**Volume per atom, formation energy, elastic constant C44 and c-axis thermal expansion coefficient at 300 K of crystals of space group P4/nmm**

Each row gives volume per atom, formation energy, elastic constant C44 and c-axis thermal expansion coefficient at 300 K for one of 9 crystals of space group P4/nmm. The numbers were calculated with PBEsol, using VASP.

| crystal | volume per atom (Å³) | formation energy (eV/atom) | C44 (GPa) | c-axis thermal expansion coefficient at 300 K (×10⁻⁶/K) |
|---|---|---|---|---|
| KCdBi | 33.0 | -0.3207 | 7.91 | 30.79 |
| KCdP | 25.0 | -0.3542 | 14.91 | 21.30 |
| KCdSb | 31.2 | -0.3903 | 9.82 | 26.55 |
| KCdAs | 26.9 | -0.4131 | 12.92 | 23.28 |
| TaSiAs | 15.8 | -0.5854 | 98.54 | 6.70 |
| HfSnSe | 21.0 | -0.7587 | 41.43 | 7.10 |
| TiSiSe | 15.7 | -0.9611 | 97.57 | 15.65 |
| ZrSiS | 16.6 | -1.3430 | 90.07 | 8.93 |
| BaClF | 22.5 | -3.3410 | 20.51 | 13.88 |

KCdBi has the largest c-axis thermal expansion coefficient at 300 K here (30.79 ×10⁻⁶/K). TaSiAs has the smallest (6.70 ×10⁻⁶/K). On the whole, the c-axis thermal expansion coefficient at 300 K is smaller in crystals whose elastic constant C44 is higher. TiSiSe and HfSnSe go against this tendency. TiSiSe has the higher elastic constant C44 (97.57 GPa against 41.43 GPa), but its c-axis thermal expansion coefficient at 300 K is larger (15.65 ×10⁻⁶/K against 7.10 ×10⁻⁶/K). 4 crystals in the table contain potassium. Their mean c-axis thermal expansion coefficient at 300 K is 25.48 ×10⁻⁶/K, compared with 10.45 ×10⁻⁶/K for the remaining ones.